### Calculated longitudinal speed of sound and elastic constant C12 of crystals that contain barium

The table lists the longitudinal speed of sound and elastic constant C12 of 6 crystals that contain barium. All values were calculated with PBE+SOC in SIESTA 5.4.2.

| crystal | longitudinal speed of sound (km/s) | C12 (GPa) |
|---|---|---|
| BaTiO3 (cubic perovskite) | 7.3 | 102.80 |
| BaZrO3 (cubic perovskite) | 6.7 | 75.41 |
| BaSnO3 (cubic perovskite) | 6.1 | 65.11 |
| BaO (rock salt) | 4.6 | 43.10 |
| BaS (rock salt) | 4.3 | 17.26 |
| BaSe (rock salt) | 3.7 | 13.84 |

No crystal in the table has an elastic constant C12 above that of BaTiO3, which is 102.80 GPa. No crystal has one below that of BaSe, which is 13.84 GPa. No pair of crystals breaks the common order of elastic constant C12 and longitudinal speed of sound. The elastic constant C12 falls steadily in the series BaO 43.10 GPa, BaS 17.26 GPa, BaSe 13.84 GPa. Here one element is replaced by heavier members of its group.